The calculations cover 10 crystals that contain scandium. They were run with PW91 in VASP. The table collects the resulting minimum direct gap, formation energy and mean nearest-neighbour distance. Note the difference in origin: the mean atomic mass is set by the formula, while the other values are calculated.

| crystal | structure | mean atomic mass (u) | minimum direct gap (eV) | formation energy (eV/atom) | mean nearest-neighbour distance (Å) |
|---|---|---|---|---|---|
| ScTaO4 | P-4m2 | 48.32 | 2.9 | -3.144 | 2.025 |
| ScTaPb2O6 | Fm-3m | 73.63 | 2.6 | -2.458 | 2.187 |
| LaYSc2O6 | P4/mmm | 41.37 | 2.6 | -3.301 | 2.180 |
| LaScO3 | P3m1 | 46.37 | 3.7 | -3.438 | 2.196 |
| ScAlO3 | C2/c | 23.99 | 3.9 | -3.281 | 1.924 |
| LaLuYScO6 | R3 | 54.37 | 4.1 | -3.548 | 2.183 |
| ScAlO3 | P4/mbm | 23.99 | 2.2 | -3.145 | 1.929 |
| ScInO3 | P6_3/mmc | 41.55 | 2.2 | -2.583 | 2.104 |
| Mg2ScNbO6 | P4/mmm | 28.25 | 1.6 | -2.460 | 2.095 |
| ScAlO3 | cubic perovskite | 23.99 | 2.2 | -2.962 | 1.972 |

Of all crystals in the table, LaLuYScO6 has the largest minimum direct gap, at 4.1 eV. The smallest minimum direct gap belongs to Mg2ScNbO6, at 1.6 eV. Look at the formation energy and the minimum direct gap side by side. Where the formation energy is higher, the minimum direct gap is mostly smaller. One exception is ScTaPb2O6 against ScAlO3 (P4/mbm). ScTaPb2O6 has the higher formation energy (-2.458 eV/atom against -3.145 eV/atom). Yet its minimum direct gap is larger: 2.6 eV against 2.2 eV. Compare LaYSc2O6 with ScAlO3 (C2/c). The formation energy is almost equal, -3.301 eV/atom against -3.281 eV/atom. The minimum direct gap, however, is 2.6 eV against 3.9 eV. Consider the 3 crystals that contain lanthanum. Their minimum direct gap averages 3.5 eV. For all other crystals, the average is 2.5 eV.